# Calculated mean nearest-neighbour distance, formation energy and density of crystals that contain vanadium

For 14 crystals that contain vanadium, we calculated the mean nearest-neighbour distance, formation energy and density with PBEsol, using VASP. The results are collected in the table below.

| crystal | structure | mean nearest-neighbour distance (Å) | formation energy (eV/atom) | density (g/cm³) |
|---|---|---|---|---|
| V2In | I4/mmm | 2.6060 | 0.014 | 7.71 |
| VZn6Mo | P4/mmm | 2.6590 | -0.063 | 8.25 |
| TaNbV4 | F-43m | 2.6390 | -0.075 | 9.01 |
| TaVCo6 | P-6m2 | 2.4355 | -0.222 | 11.05 |
| MgVPBr | Pmm2 | 2.4239 | -0.305 | 3.18 |
| Ta2VMoC4 | R-3m | 2.1612 | -0.431 | 11.28 |
| V2C | Fd-3m | 1.9965 | -0.433 | 5.87 |
| HfTiTaVSi8 | Cm | 2.4894 | -0.499 | 6.59 |
| RbVO2 | P4/mmm | 2.4100 | -0.586 | 4.88 |
| VPbS2 | P6_3/mmc | 2.4798 | -0.832 | 6.87 |
| HfV4CN4 | R3m | 2.0694 | -1.175 | 8.20 |
| Na3LiVInO6 | P1 | 1.9195 | -1.939 | 3.22 |
| VO2 | I4/m | 1.8430 | -2.417 | 3.92 |
| HfV3O8 | Pmmm | 1.9293 | -2.665 | 6.11 |

The largest mean nearest-neighbour distance belongs to VZn6Mo, at 2.6590 Å. The smallest belongs to VO2, at 1.8430 Å. The mean nearest-neighbour distance and the formation energy broadly follow each other in this table: where one is larger, the other is mostly higher. An example that does not fit is VPbS2, whose mean nearest-neighbour distance (2.4798 Å) is larger than that of Ta2VMoC4 (2.1612 Å), although its formation energy (-0.832 eV/atom) is lower than that of Ta2VMoC4 (-0.431 eV/atom).